Calculated surface energy and mean nearest-neighbour distance for films with (110) faces

We calculated the surface energy and mean nearest-neighbour distance of 11 films with (110) faces with PET-OMat-S, using UPET, and collect the values below.

| crystal | crystal structure | film | surface energy (J/m²) | mean nearest-neighbour distance (Å) |
|---|---|---|---|---|
| Pb4Se3S(110) | P4/mmm | 9.1 Å | 0.2 | 2.9865 |
| CrS2(110) | I-42d | 9.0 Å | 0.2 | 2.1268 |
| In2Ir(110) | antifluorite | 4.5 Å | 0.9 | 2.6782 |
| CdRh2Sn(110) | Heusler | 6.8 Å | 1.0 | 2.7375 |
| GaN(110) | zinc blende | 15.9 Å | 1.8 | 1.9426 |
| W2MoSi6(110) | I4/mmm | 9.1 Å | 2.0 | 2.5423 |
| Fe5Co4Ni(110) | P4/mmm | 7.9 Å | 2.2 | 2.4091 |
| SiSnC2(110) | I-42d | 6.7 Å | 2.2 | 1.9095 |
| RuMoSi(110) | half-Heusler | 4.1 Å | 2.2 | 2.3776 |
| Ta(110) | bcc | 11.6 Å | 2.2 | 2.8015 |
| Mo(110) | bcc | 17.6 Å | 2.8 | 2.6942 |

With mean nearest-neighbour distances of 2.6782 Å and 2.6942 Å, In2Ir(110) and Mo(110) are close in mean nearest-neighbour distance. Their surface energies differ clearly, at 0.9 J/m² and 2.8 J/m². Across the table, the mean nearest-neighbour distance and the surface energy vary without a clear connection. Crystals that contain molybdenum (3 in the table) reach a mean surface energy of 2.3 J/m², compared with 1.3 J/m² for the rest.